Films with (10-10) faces: electron affinity, ionisation energy and band gap

Let us work through a set of 17 films with (10-10) faces. Their electron affinity, ionisation energy and band gap were calculated with GPAW 26.7.0 at the HSE06@PBE level and are listed below. Keep in mind that the geometries come from an earlier relaxation with r2SCAN.

```
crystal            crystal structure              film  electron affinity (eV)  ionisation energy (eV)  band gap (eV)
MgZn2Cd3O6(10-10)               P31m             5.1 Å                    4.32                   7.109           2.79
HgSe(10-10)                   P3_121             6.2 Å                    4.30                   6.010           1.71
InP(10-10)                  wurtzite            10.8 Å                    3.90                   5.535           1.63
ZnSe(10-10)                   P6_3mc            10.3 Å                    3.83                   6.240           2.41
MgTe(10-10)                   P6_422            14.2 Å                    3.72                   6.135           2.41
Cd2SeS(10-10)                 P6_3mc             3.7 Å                    3.72                   6.217           2.50
GaP(10-10)                  wurtzite            16.6 Å                    3.54                   5.614           2.07
ZnTe(10-10)                   P6_3mc            11.1 Å                    3.49                   5.619           2.12
AlAs(10-10)                 wurtzite             7.0 Å                    3.46                   5.816           2.36
SiGe(10-10)                   P6_3mc  10.2 Å, H-capped                    3.36                   4.739           1.38
GaAs(10-10)                 wurtzite             3.4 Å                    3.26                   5.715           2.45
MgS(10-10)                  wurtzite             7.0 Å                    2.81                   7.174           4.36
AlN(10-10)                  wurtzite            16.2 Å                    2.50                   6.558           4.06
BeS(10-10)                  wurtzite            17.7 Å                    2.46                   6.984           4.53
CsCdBr3(10-10)              P6_3/mmc            19.8 Å                    2.43                   6.532           4.10
MgO(10-10)                  wurtzite            11.4 Å                    2.23                   6.734           4.51
SiC(10-10)                    P6_3mc   5.4 Å, H-capped                    1.50                   5.724           4.22
```

- Reading down the band gap column, BeS(10-10) has the largest value at 4.53 eV, and SiGe(10-10) has the smallest at 1.38 eV.
- Now compare ionisation energy with band gap. On the whole, the crystals with a higher ionisation energy are also the ones whose band gap is larger.
- An exception appears with ZnSe(10-10) and SiC(10-10). Although ZnSe(10-10) has the higher ionisation energy (6.240 eV against 5.724 eV), its band gap of 2.41 eV is smaller than the 4.22 eV of SiC(10-10).
- Among the crystals, 3 contain sulfur. Their band gap averages 3.80 eV, and that of the other crystals averages 2.73 eV.
- A useful pair to look at is GaAs(10-10) and SiC(10-10). With an ionisation energy of 5.715 eV and 5.724 eV they are close, yet the band gap is 2.45 eV for GaAs(10-10) and 4.22 eV for SiC(10-10).